## Calculated Debye temperature, estimated Vickers hardness and mean nearest-neighbour distance for crystals of space group Cm that contain phosphorus

Calculated data: Debye temperature, estimated Vickers hardness and mean nearest-neighbour distance of 10 crystals of space group Cm that contain phosphorus. Method: MACE-MPA-0. Program: MACE 0.3.16.

| crystal | elastic Debye temperature (K) | estimated Vickers hardness (GPa) | mean nearest-neighbour distance (Å) |
|---|---|---|---|
| In5Sb2P3 | 221 | 3.22 | 2.6370 |
| Ga2In4Sb2AsP3 | 242 | 3.69 | 2.5502 |
| Ga2In4SbAs2P3 | 252 | 3.85 | 2.5314 |
| AlGa3In2As5P | 277 | 4.33 | 2.4933 |
| Al4Ga2As5P | 347 | 5.21 | 2.4504 |
| Al5GaAs5P | 369 | 5.52 | 2.4452 |
| AlGaInP3 | 384 | 6.01 | 2.4176 |
| Al2GaAsP2 | 421 | 6.27 | 2.3947 |
| Al2Ga3AsP4 | 412 | 6.43 | 2.3888 |
| Al4As2PN | 383 | 4.69 | 2.1746 |

For mean nearest-neighbour distance, the top value is 2.6370 Å, for In5Sb2P3. The bottom value is 2.1746 Å, for Al4As2PN. The mean nearest-neighbour distance mostly runs against the Debye temperature. A higher Debye temperature tends to mean a smaller mean nearest-neighbour distance. Compare Al2GaAsP2 with Al4As2PN. Al2GaAsP2 has the higher Debye temperature (421 K against 383 K), but its mean nearest-neighbour distance is larger (2.3947 Å against 2.1746 Å). Makeability is not shown here. Some entries are crystals that exist only on paper.